Calculated values of change in volume per atom and distance to the site's neighbours are reported here for 7 point defects in crystals that contain oxygen. All calculations used PBE as implemented in Quantum ESPRESSO 7.5.

```
crystal  crystal structure                                        defect  change in volume (%)  mean distance to neighbours (Å)
In2O3                 R-3c                                        25% Ga                -6.409                           2.0543
InCu3O2                 P2                                         25% N                -3.659                           1.8479
WMoO6                 P4mm                                       4.17% N                 0.079                           1.8046
La3YO6                P3m1                                       5.56% F                 0.272                           2.4942
LiAlO2            P4_12_12                                      12.5% Zn                 3.091                           2.1382
BaZrO3              I4/mcm                    As-doped, cell of 30 atoms                 4.450                           2.5198
SnO2                rutile  25% F, +3% biaxial strain in the (001) plane                 6.639                           2.2677
```

The distance to the site's neighbours ranges from 1.8046 Å for WMoO6 with 4.17% N to 2.5198 Å for As-doped BaZrO3. Where the change in volume per atom is larger, the distance to the site's neighbours is usually larger too. WMoO6 with 4.17% N and In2O3 with 25% Ga do not follow this tendency. WMoO6 with 4.17% N has the larger change in volume per atom (0.079 % against -6.409 %), but its distance to the site's neighbours is smaller (1.8046 Å against 2.0543 Å).